## Calculated maximum atomic spin moment and maximum gap near the Fermi level for point defects in crystals that contain indium

This table covers 7 point defects in crystals that contain indium and gives maximum atomic spin moment and maximum gap near the Fermi level for each. The values come from revTPSS calculations run in VASP. All crystal structures had been relaxed with PBE before these calculations.

```
crystal    crystal structure                                      defect  max. spin moment of an atom (μB)  max. gap near the Fermi level (eV)
ScGaIn2O6                 R3                  Sr-doped, cell of 40 atoms                             0.083                                 2.0
GaIn3O6                   R3                  Cd-doped, cell of 40 atoms                             0.104                                 0.8
Al3InN4                P-43m                  Cd-doped, cell of 32 atoms                             0.117                                 2.0
Al2GaInN4                 Cm                                      25% Mg                             0.267                                 1.4
Al2InN3                   Cm  Al vacancy (site 2 of 4), cell of 35 atoms                             0.457                                 0.7
AlGaIn2N4               P3m1                Ga vacancy, cell of 31 atoms                             0.495                                 0.3
Mn2In2O7               Fd-3m           Mn interstitial, cell of 45 atoms                             3.651                                 0.4
```

Maximum gap near the Fermi level and maximum atomic spin moment run in opposite directions, as a rule. A larger maximum gap near the Fermi level mostly comes with a smaller maximum atomic spin moment. Cd-doped Al3InN4 breaks the tendency. With 2.0 eV, its maximum gap near the Fermi level is larger than the 0.8 eV of Cd-doped GaIn3O6. Its maximum atomic spin moment of 0.117 μB is larger than the 0.104 μB of Cd-doped GaIn3O6.